### Calculated electron affinity, ionisation energy and band gap of single layers

Below are the electron affinity, ionisation energy and band gap of 10 single layers, all calculated in CP2K at the LDA level. Before these calculations, the structures were relaxed using PBEsol.

```
crystal    electron affinity (eV)  ionisation energy (eV)  band gap (eV)
MnH2O2                       0.35                     1.4          1.041
AlGaP2S6                     3.85                     5.2          1.401
GaTe                         4.03                     5.5          1.454
Sb2S3                        4.42                     5.5          1.042
MnGeP2Se6                    4.53                     5.1          0.599
Sb2Se3                       4.55                     5.3          0.720
CoPS4                        4.94                     5.7          0.708
CrPS4                        5.02                     5.6          0.563
MoS3                         5.57                     6.1          0.522
ZnGeBr5Cl                    5.65                     7.2          1.518
```

The electron affinity is largest for ZnGeBr5Cl, at 5.65 eV, and smallest for MnH2O2, at 0.35 eV. Crystals with a larger electron affinity mostly have a higher ionisation energy as well. The trend fails for MnGeP2Se6 against GaTe. With the larger electron affinity (4.53 eV against 4.03 eV), MnGeP2Se6 has the lower ionisation energy (5.1 eV against 5.5 eV).